## Calculated density and volume per atom of crystals of space group R3m

The table lists the density and volume per atom of 9 crystals of space group R3m, calculated with PET-OMat-S in UPET.

\begin{tabular}{lrr}
\hline
crystal & density (g/cm³) & volume per atom (Å³) \\
\hline
Ta3AlCo8 & 11.605 & 12.42 \\
ZrWBC & 10.265 & 12.05 \\
BaZnTeSe & 5.495 & 30.92 \\
Si2Ge3Sn5 & 4.914 & 29.32 \\
Al4Sb3P & 3.773 & 27.73 \\
Mg2SeS & 2.653 & 24.98 \\
Al2B3P5 & 2.651 & 15.11 \\
MgS & 2.027 & 23.09 \\
TiSi3O8 & 1.893 & 19.01 \\
\hline
\end{tabular}

The volume per atom does not follow the density in any clear way here. The density of a crystal is its mean atomic mass divided by its volume per atom. When the mass is given in u and the volume in Å³, a factor of 1.6605 converts the result to g/cm³. With density values of 2.653 g/cm³ and 2.651 g/cm³, Mg2SeS and Al2B3P5 are close in density. Their volume per atom values, 24.98 Å³ and 15.11 Å³, are clearly apart. Across the table, the volume per atom spans from 12.05 Å³ for ZrWBC up to 30.92 Å³ for BaZnTeSe.